## A table of point defects in crystals that contain silicon and their maximum atomic spin moment and gap between filled and empty levels

SIESTA was used to compute the maximum atomic spin moment and gap between filled and empty levels of 11 point defects in crystals that contain silicon with AM05. The table collects the results. The structures themselves were not relaxed here. That was done before, with PBE.

| crystal | crystal structure | defect | max. spin moment of an atom (μB) | gap between filled and empty levels (eV) |
|---|---|---|---|---|
| Si3N4 | I-43d | Ga-doped, cell of 28 atoms | 0.096 | 0.000 |
| HfSiO4 | I-4m2 | B-doped, +1% biaxial strain in the (001) plane, cell of 24 atoms | 0.195 | 0.000 |
| ZrHfSi2O8 | I-4m2 | H interstitial, cell of 37 atoms | 0.414 | 0.000 |
| ZnSiO3 | C2/m | Si vacancy, cell of 29 atoms | 0.537 | 0.000 |
| LaTaSi2O8 | I-4m2 | In-doped, cell of 36 atoms | 0.196 | 0.000 |
| Zn2SiO4 | I-42d | Zn vacancy, cell of 27 atoms | 0.244 | 0.000 |
| ZnAl6SiN8 | Pm | Al vacancy (site 1 of 4), cell of 31 atoms | 0.767 | 0.056 |
| Cs3La3Si2I4 | Cc | I vacancy (site 2 of 4), cell of 23 atoms | 0.434 | 0.211 |
| Ca3SiO5 | R3m | Na-doped, cell of 27 atoms | 0.489 | 0.522 |
| SiO2 | P4_12_12 | Si vacancy, cell of 23 atoms | 0.910 | 0.651 |
| Si2GeO6 | C2 | 4.17% N | 0.745 | 0.719 |

- Crystals with a larger maximum atomic spin moment mostly have a larger gap between filled and empty levels as well. The rule is not strict, though.
- The Si vacancy in ZnSiO3 and the I vacancy in Cs3La3Si2I4 go against the trend. The maximum atomic spin moment is 0.537 μB for the Si vacancy in ZnSiO3 and 0.434 μB for the I vacancy in Cs3La3Si2I4. But the gap between filled and empty levels is 0.000 eV for the Si vacancy in ZnSiO3 and 0.211 eV for the I vacancy in Cs3La3Si2I4, so it is smaller for the Si vacancy in ZnSiO3.
- A further case involves the Al vacancy in ZnAl6SiN8 and Na-doped Ca3SiO5. With a maximum atomic spin moment of 0.767 μB, the Al vacancy in ZnAl6SiN8 is ahead of Na-doped Ca3SiO5, which has 0.489 μB. But the gap between filled and empty levels of the Al vacancy in ZnAl6SiN8 comes to 0.056 eV, and that of Na-doped Ca3SiO5 to 0.522 eV. So the gap between filled and empty levels of the Al vacancy in ZnAl6SiN8 is smaller.
- At the top for maximum atomic spin moment stands the Si vacancy in SiO2, with 0.910 μB. At the bottom stands Ga-doped Si3N4, with 0.096 μB.